**A table of electron affinity and ionisation energy for films that contain arsenic**

We look at 14 films that contain arsenic in this table. The columns hold the electron affinity and ionisation energy. Every value was calculated with GPAW 26.7.0 using HSE06@PBE. Keep in mind where the structures come from. They were relaxed earlier with PBE.

```json
[
  {"crystal": "BAs(110)", "crystal structure": "zinc blende", "film": "20.4 Å", "electron affinity (eV)": 4.34, "ionisation energy (eV)": 5.4},
  {"crystal": "AlAs(110)", "crystal structure": "zinc blende", "film": "14.2 Å", "electron affinity (eV)": 4.21, "ionisation energy (eV)": 5.7},
  {"crystal": "Al6Sb2AsP3(100)", "crystal structure": "C2", "film": "18.4 Å", "electron affinity (eV)": 4.20, "ionisation energy (eV)": 5.6},
  {"crystal": "AlInAsP(11-20)", "crystal structure": "P3m1", "film": "6.2 Å", "electron affinity (eV)": 4.18, "ionisation energy (eV)": 5.8},
  {"crystal": "GaAlAs2(100)", "crystal structure": "P-4m2", "film": "10.2 Å", "electron affinity (eV)": 4.08, "ionisation energy (eV)": 5.5},
  {"crystal": "GaBAs2(11-20)", "crystal structure": "R3m", "film": "7.5 Å", "electron affinity (eV)": 4.01, "ionisation energy (eV)": 5.3},
  {"crystal": "ZnAs(001)", "crystal structure": "Pbca", "film": "11.5 Å", "electron affinity (eV)": 3.99, "ionisation energy (eV)": 5.1},
  {"crystal": "InAs(10-10)", "crystal structure": "–", "film": "8 Å, As at the surface", "electron affinity (eV)": 3.98, "ionisation energy (eV)": 5.3},
  {"crystal": "Ga3AsP2(010)", "crystal structure": "Imm2", "film": "17.8 Å", "electron affinity (eV)": 3.87, "ionisation energy (eV)": 5.5},
  {"crystal": "Al2GaAs3(010)", "crystal structure": "–", "film": "12 Å, As at the surface", "electron affinity (eV)": 3.84, "ionisation energy (eV)": 5.5},
  {"crystal": "LiGaAsI(11-20)", "crystal structure": "R3m", "film": "8.3 Å", "electron affinity (eV)": 3.53, "ionisation energy (eV)": 5.6},
  {"crystal": "Ga2AsP(11-20)", "crystal structure": "P3m1", "film": "4.0 Å", "electron affinity (eV)": 3.49, "ionisation energy (eV)": 6.1},
  {"crystal": "AlGa2As2P(11-20)", "crystal structure": "P3m1", "film": "4.0 Å", "electron affinity (eV)": 3.38, "ionisation energy (eV)": 5.9},
  {"crystal": "Li3As(11-20)", "crystal structure": "P6/mmm", "film": "6.8 Å", "electron affinity (eV)": 3.16, "ionisation energy (eV)": 4.4}
]
```

Which crystal has the largest electron affinity? It is BAs(110), at 4.34 eV. The smallest belongs to Li3As(11-20), at 3.16 eV. Now compare ionisation energy and electron affinity. In this table there is no clear relation between them.